The table below lists the lattice parameter a and band gap of 6 crystals of space group F-43m that contain rhodium. I calculated all values with r2SCAN in GPAW.

| crystal | a (Å) | band gap (eV) |
|---|---|---|
| Li2GaRh | 5.956 | 0.0 |
| Li2AlRh | 5.975 | 0.0 |
| Li2InRh | 6.280 | 0.0 |
| LiScRhSb | 6.422 | 1.0 |
| LiLuRhSb | 6.546 | 0.7 |
| ZnCdRh4O8 | 8.699 | 1.1 |

Crystals with a larger band gap mostly have a larger lattice parameter a as well. The tendency does not hold for LiScRhSb and LiLuRhSb. The band gap of LiScRhSb is 1.0 eV and that of LiLuRhSb is 0.7 eV, but the lattice parameter a of LiScRhSb, 6.422 Å, is smaller than the 6.546 Å of LiLuRhSb.